## A table of ionisation energy, minimum direct gap and electron affinity for films that contain cadmium

The ionisation energy, minimum direct gap and electron affinity of 6 films that contain cadmium fill the table below. None of these numbers is measured. CP2K computes them all with PBE. Before these calculations, r2SCAN relaxes the crystal structures.

```
crystal           crystal structure    film  ionisation energy (eV)  minimum direct gap (eV)  electron affinity (eV)
CdPbSeS(11-20)                 P3m1   4.1 Å                    5.25                      1.4                    4.46
ZnCdTe2(010)                     Cm   8.8 Å                    5.22                      1.6                    3.60
Cd2HgTeS2(11-20)               P3m1   4.3 Å                    5.56                      2.0                    3.55
MgCdHg3S5(100)                 Imm2   6.2 Å                    5.43                      1.0                    4.47
MgCdS2(11-20)                  R-3m  11.4 Å                    5.20                      0.8                    4.39
MgCd2S3(010)                   Imm2  18.4 Å                    6.32                      1.9                    4.41
```

No crystal here has an ionisation energy above that of MgCd2S3(010), 6.32 eV, and none falls below that of MgCdS2(11-20), 5.20 eV. Crystals with a higher ionisation energy mostly have a larger minimum direct gap as well. With an ionisation energy of 5.43 eV, MgCdHg3S5(100) outranks ZnCdTe2(010) at 5.22 eV. Its minimum direct gap, however, comes out smaller: 1.0 eV for MgCdHg3S5(100) against 1.6 eV for ZnCdTe2(010). ZnCdTe2(010) and MgCdS2(11-20) have nearly the same ionisation energy, 5.22 eV and 5.20 eV, but clearly different minimum direct gaps, 1.6 eV and 0.8 eV.